Point defects in crystals that contain bismuth: calculated maximum shift of a host atom and defect formation energy

The table below lists the maximum shift of a host atom and defect formation energy of 11 point defects in crystals that contain bismuth, all calculated with PBE+D3(BJ) in GPAW.

| crystal | crystal structure | defect | max. shift of a host atom (Å) | defect formation energy (eV) |
|---|---|---|---|---|
| Bi6TeSe5 | P3m1 | Se-on-Bi antisite (site 1 of 6), cell of 36 atoms | 0.063 | -0.4 |
| Bi4Sb2Te5Se | P3m1 | Sb-on-Bi antisite (site 3 of 4), cell of 36 atoms | 0.072 | 0.3 |
| MnBi2Te4 | R-3m | Bi-on-Te antisite (next to 3 Bi), cell of 28 atoms | 0.095 | 0.5 |
| BiSbS3 | Cm | S vacancy (next to 2 Sb), cell of 29 atoms | 0.145 | 1.6 |
| BiSeI | Pnma | I vacancy, cell of 23 atoms | 0.171 | 2.4 |
| Bi4Se3 | R-3m | Se vacancy (3-fold site), +0.8% biaxial strain in the (0001) plane, cell of 27 atoms | 0.176 | 1.4 |
| BiSI | Pnma | Bi-on-S antisite, cell of 24 atoms | 0.298 | 2.1 |
| Bi4Te3S3 | Cm | Te vacancy (next to 6 Bi), cell of 29 atoms | 0.416 | 1.6 |
| BiSCl | Pnma | S vacancy, cell of 23 atoms | 0.493 | 1.7 |
| BiSe | P-3m1 | C interstitial, cell of 37 atoms | 0.699 | 4.4 |
| CuBiSCl2 | Cmcm | Bi-on-S antisite, cell of 30 atoms | 0.798 | 2.3 |

The defect formation energy ranged from -0.4 eV for the Se-on-Bi antisite in Bi6TeSe5 to 4.4 eV for the C interstitial in BiSe, so these two crystals had the lowest and the highest defect formation energy in the set. On the whole, the maximum shift of a host atom was larger where the defect formation energy was higher, although the tendency was not strict. Comparing the I vacancy in BiSeI with the Te vacancy in Bi4Te3S3 went against the tendency: the defect formation energy of the I vacancy in BiSeI was higher (2.4 eV against 1.6 eV), yet its maximum shift of a host atom was smaller (0.171 Å against 0.416 Å). The 4 crystals that contain tellurium had a mean defect formation energy of 0.5 eV, against 2.3 eV for the remaining crystals. The defects were neutral, and their energies referred to atoms exchanged with the pure elements.